Data set of crystals with the rock-salt structure with band gaps

With LDA in Elk, the band gaps were calculated for 10 crystals with the rock-salt structure. The table collects the results. Before these calculations, the crystal structures had been relaxed with PBEsol. Unlike the other columns, the mean atomic mass was not calculated but taken from the formula.

| crystal | band gap (eV) | mean atomic mass (u) |
|---|---|---|
| BeO | 8.279 | 13 |
| MgO | 4.627 | 20 |
| CaO | 3.474 | 28 |
| SrO | 3.148 | 52 |
| GaN | 0.401 | 42 |
| VO | 0.000 | 33 |
| GeSe | 0.000 | 76 |
| CdS | 0.000 | 72 |
| ZrS | 0.000 | 62 |
| ZrN | 0.000 | 53 |

A single element is replaced by the next heavier one from the same group in this series, and the band gap drops each time: BeO 8.279 eV, MgO 4.627 eV, CaO 3.474 eV, SrO 3.148 eV. On the whole, mean atomic mass and band gap move in opposite directions: where the mean atomic mass is higher, the band gap tends to be smaller.

For SrO and VO the tendency is reversed: mean atomic mass 52 u against 33 u, band gap 3.148 eV against 0.000 eV, so SrO has the higher mean atomic mass but the larger band gap. A mean band gap of 3.906 eV is found for the 5 crystals that contain oxygen, and one of 0.080 eV for all others. Usually, LDA underestimates band gaps relative to measured ones.